Each row holds one of 9 crystals with the spinel structure, with its lattice parameter a, formation energy and density as calculated by PET-OMat-S in UPET.

| crystal | a (Å) | formation energy (eV/atom) | density (g/cm³) |
|---|---|---|---|
| CuIr2S4 | 9.9218 | -0.38 | 7.84 |
| Fe2NiS4 | 9.4070 | -0.44 | 4.77 |
| Cr2NiSe4 | 10.2964 | -0.45 | 5.82 |
| Co2NiS4 | 9.3390 | -0.47 | 4.97 |
| Mn2ZnSe4 | 10.6927 | -0.51 | 5.34 |
| Cr2NiS4 | 9.7107 | -0.64 | 4.22 |
| MgIn2Se4 | 11.4588 | -0.71 | 5.03 |
| LiTi2S4 | 10.1631 | -1.37 | 2.92 |
| Sc2CdS4 | 10.8319 | -1.57 | 3.46 |

In most cases, a crystal whose formation energy is higher also has a higher density. Fe2NiS4 breaks the pattern relative to Mn2ZnSe4. Its formation energy is higher (-0.44 eV/atom against -0.51 eV/atom), while its density is lower (4.77 g/cm³ against 5.34 g/cm³). The density ranges from 2.92 g/cm³ for LiTi2S4 to 7.84 g/cm³ for CuIr2S4.